The band gap and volume per atom given below were computed for 8 crystals of space group P31m at the PBEsol level, with VASP used for all runs.

```
crystal,band gap (eV),volume per atom (Å³)
SiGe5Sn3C9,1.1,13.038
Sc5AlN6,0.6,12.669
Lu2Y3AlO9,4.3,12.736
In6SbAs2P3,0.0,27.728
MgZn2O3,1.4,11.858
Cd12TeSe2S9,0.4,26.064
In6SbAs5,0.0,29.243
TaNbN,0.0,13.147
```

In terms of volume per atom, In6SbAs5 comes out on top with 29.243 Å³, and MgZn2O3 at the bottom with 11.858 Å³. Where a crystal has a larger band gap than another, its volume per atom is in most cases smaller. An exception is found for SiGe5Sn3C9 and Sc5AlN6: SiGe5Sn3C9 has the larger band gap of the two (1.1 eV against 0.6 eV), yet its volume per atom is larger (13.038 Å³ against 12.669 Å³).